**Calculated maximum atomic spin moment and gap between filled and empty levels of rhodium-doped crystals**

The maximum atomic spin moment and gap between filled and empty levels given here for 15 rhodium-doped crystals were obtained by calculation, with HSE06 as the method and VASP as the code. A prior relaxation with r2SCAN provided the crystal structures on which these calculations are based.

```
crystal     crystal structure                      defect  max. spin moment of an atom (μB)  gap between filled and empty levels (eV)
GaN                  wurtzite  Rh-doped, cell of 36 atoms                               1.4                                     0.000
RuSi                    P2_13  Rh-doped, cell of 32 atoms                               0.3                                     0.000
WO3                    P4/nmm  Rh-doped, cell of 32 atoms                               1.2                                     0.110
Na2PdC2                 P-3m1  Rh-doped, cell of 30 atoms                               0.8                                     0.831
GaFe2AgTe4              I-42m  Rh-doped, cell of 32 atoms                               3.5                                     1.075
ZnTe              zinc blende  Rh-doped, cell of 32 atoms                               1.7                                     1.149
LiTaO3                    R3c  Rh-doped, cell of 40 atoms                               1.1                                     1.349
SrTiO3                 I4/mcm  Rh-doped, cell of 40 atoms                               0.7                                     1.362
LiNbO3                    R3c  Rh-doped, cell of 40 atoms                               1.1                                     1.437
ZnO                  wurtzite  Rh-doped, cell of 36 atoms                               2.3                                     1.843
TiO2                 I4_1/amd  Rh-doped, cell of 30 atoms                               0.7                                     1.874
ZnS                  wurtzite  Rh-doped, cell of 36 atoms                               1.9                                     2.066
PbTiO3                   P4mm  Rh-doped, cell of 40 atoms                               0.8                                     2.155
Si2N2O                 Cmc2_1  Rh-doped, cell of 30 atoms                               0.6                                     2.238
MgO                 rock salt  Rh-doped, cell of 54 atoms                               0.8                                     2.694
```

A mean gap between filled and empty levels of 1.674 eV is found for the 9 crystals that contain oxygen, and one of 0.853 eV for the remaining crystals. The maximum atomic spin moment gives little indication of the gap between filled and empty levels here, since the two do not follow each other in any clear way.